Computed band gaps of crystals of space group R-3m that contain oxygen

Calculations with LDA in CP2K were carried out for 10 crystals of space group R-3m that contain oxygen. The table lists the resulting band gaps. Before these calculations, all structures were relaxed with PBE. The mean atomic mass column was taken from the formula, not from the calculations. With LDA, calculated band gaps were usually underestimated compared with measurement.

| crystal | mean atomic mass (u) | band gap (eV) |
|---|---|---|
| MgFeO2 | 28.0 | 0.0 |
| Mg4ZnO5 | 24.3 | 3.0 |
| AlIn3Cd2O8 | 51.7 | 0.9 |
| Mg4CdO5 | 29.0 | 2.2 |
| Ga3NO3 | 38.7 | 1.6 |
| Mg4HgO5 | 37.8 | 1.2 |
| Mg4CuO5 | 24.1 | 0.0 |
| In4SiGe3O14 | 42.2 | 0.9 |
| Mn3SnO | 59.9 | 0.0 |
| Mg4SnO5 | 29.6 | 0.8 |

Across these crystals, the band gap gave no useful indication of the mean atomic mass. For Mg4ZnO5 3.0 eV, Mg4CdO5 2.2 eV, Mg4HgO5 1.2 eV, with one element moving down its group, each step gave a lower band gap.